### Crystals that contain titanium: calculated shear modulus and elastic constant C33

In this example we computed the shear modulus and elastic constant C33 of 13 crystals that contain titanium. Every calculation used EAM and was run in LAMMPS 22 Jul 2025.

\begin{tabular}{lrr}
\hline
crystal & shear modulus (GPa) & C33 (GPa) \\
\hline
TiW2 (I4/mmm) & 114 & 304.7 \\
TiTaW2Mo4 (R-3m) & 109 & 400.7 \\
TiMo3 (R-3m) & 101 & 356.6 \\
TiTaW2 (P4/mmm) & 101 & 322.7 \\
TiTaW2 (P4mm) & 98 & 286.1 \\
TiTaCo6 (P4/mmm) & 68 & 230.8 \\
TiAgPt2 (P4/mmm) & 44 & 225.5 \\
TiCuAg2 (P3m1) & 33 & 182.7 \\
Ti2Cu3Ag (P3m1) & 33 & 190.5 \\
TiAg3 (P4/mmm) & 30 & 117.5 \\
Ti2TaAl11Ni2 (P4mm) & 28 & 72.3 \\
Ti7Al4Ag3 (P4mm) & 25 & 88.2 \\
TiAl5 (P-3m1) & 22 & 128.0 \\
\hline
\end{tabular}

The highest shear modulus in the table belonged to TiW2, with 114 GPa, and the lowest to TiAl5, with 22 GPa. Next we compared the shear modulus with the elastic constant C33. Crystals with a higher shear modulus mostly had a higher elastic constant C33 as well, though not in every case. Not all crystals followed this. Compared with TiMo3, TiW2 had a higher shear modulus, 114 GPa against 101 GPa, and still a lower elastic constant C33, 304.7 GPa against 356.6 GPa. We found a further exception when we compared Ti2TaAl11Ni2 with TiAl5. The shear modulus of Ti2TaAl11Ni2 was higher, at 28 GPa against 22 GPa, while its elastic constant C33 was lower, at 72.3 GPa against 128.0 GPa. The mean shear modulus was 106 GPa for the 4 crystals that contain tungsten and 43 GPa for all the others.